Crystals that contain magnesium: band gaps

We calculate the band gaps of 14 crystals that contain magnesium. We use PBEsol0 and run the calculations in VASP. The table below shows the results. The geometries are those relaxed with PBEsol, not with the method used for the values. We list the mean atomic mass for comparison. It comes from the formula, not from the calculations.

```
crystal	mean atomic mass (u)	band gap (eV)
Mg2HfTiO6 (R3)	37.1	6.223
MgTiO3 (R-3)	24.0	5.962
LiMgHBr2 (P2/m)	38.4	5.423
NaMgHBr2 (Pmmm)	41.6	5.415
MgSnO3 (R-3)	38.2	5.075
MgNi2O3 (P-3m1)	31.6	4.668
MgAgHBr2 (P2/m)	58.6	4.152
MgZn3O4 (P3m1)	35.6	3.539
MgSc2SnO6 (P-6m2)	32.9	3.158
NaMgAs (P4/nmm)	40.7	2.407
MgHgSe2 (P-4m2)	95.7	2.104
Mg2Hg3Te5 (Imm2)	128.8	1.610
MgHgO2 (P3m1)	64.2	1.592
Mg2Hg3O5 (Imm2)	73.0	1.409
```

The band gap of Mg2HfTiO6 is 6.223 eV. This is the largest value here. The smallest value belongs to Mg2Hg3O5, at 1.409 eV. Crystals with a larger band gap mostly have a lower mean atomic mass. An exception is NaMgHBr2 against MgSc2SnO6: NaMgHBr2 has the larger band gap of the two (5.415 eV against 3.158 eV), yet its mean atomic mass of 41.6 u is higher than that of MgSc2SnO6 (32.9 u).